**Calculated lattice parameter c and mean nearest-neighbour distance of crystals of space group I-4m2 that contain ruthenium**

In the table below, 8 crystals of space group I-4m2 that contain ruthenium are listed together with their lattice parameter c and mean nearest-neighbour distance, which were calculated with PBE using CP2K 2026.2.

| crystal | c (Å) | mean nearest-neighbour distance (Å) |
|---|---|---|
| LaPdRuSn2 | 11.47 | 2.826 |
| HfPdRuSi2 | 10.00 | 2.476 |
| ZrPtRuSi2 | 9.97 | 2.490 |
| HfNiRuSi2 | 9.92 | 2.442 |
| HfPtRuSi2 | 9.92 | 2.475 |
| TiPtRuSi2 | 9.85 | 2.462 |
| TaAl2Ru | 7.80 | 2.783 |
| NbAl2Ru | 7.75 | 2.778 |

- LaPdRuSn2 is found to have the largest lattice parameter c in the table (11.47 Å), while NbAl2Ru has the smallest (7.75 Å).
- In this set of crystals, the lattice parameter c shows no clear dependence on the mean nearest-neighbour distance.
- Along HfNiRuSi2 9.92 Å, HfPdRuSi2 10.00 Å, HfPtRuSi2 9.92 Å, where only one element moves down its group, the lattice parameter c does not follow a single direction.